## Summary of mean nearest-neighbour distance, band gap and electron affinity for sheets that contain sulfur

The table below lists the mean nearest-neighbour distance, band gap and electron affinity of 11 sheets that contain sulfur, calculated at the PBE+D3(BJ) level with GPAW 26.7.0.

```
crystal                  form  mean nearest-neighbour distance (Å)  band gap (eV)  electron affinity (eV)
ZrHf3S8              2 layers                                2.544           1.07                   5.266
MoS2       parallel, S over S                                2.401           1.55                   4.159
ZrHf4S10             2 layers                                2.544           1.07                   5.257
TiS3                 2 layers                                2.255           0.28                   5.118
TiS2                 3 layers                                2.412           0.00                   6.159
WMo3S8           single layer                                2.403           1.77                   4.099
ZrHfS4               2 layers                                2.545           1.03                   5.315
WS2                  3 layers                                2.409           1.13                   4.011
HfTiS4           single layer                                2.458           0.38                   5.635
Ga4TeSe2S            2 layers                                2.461           1.37                   3.869
PtS2                 2 layers                                2.392           0.75                   4.763
```

TiS2 shows the largest electron affinity in the table, at 6.159 eV, whilst Ga4TeSe2S shows the smallest, at 3.869 eV. Crystals whose band gap is larger mostly show a smaller electron affinity.

This does not hold for every pair. ZrHfS4 has the larger band gap (1.03 eV against 0.28 eV for TiS3), yet its electron affinity is larger: 5.315 eV against 5.118 eV. For the 3 entries that contain titanium, the mean electron affinity is 5.637 eV. The remaining entries have a mean of 4.592 eV.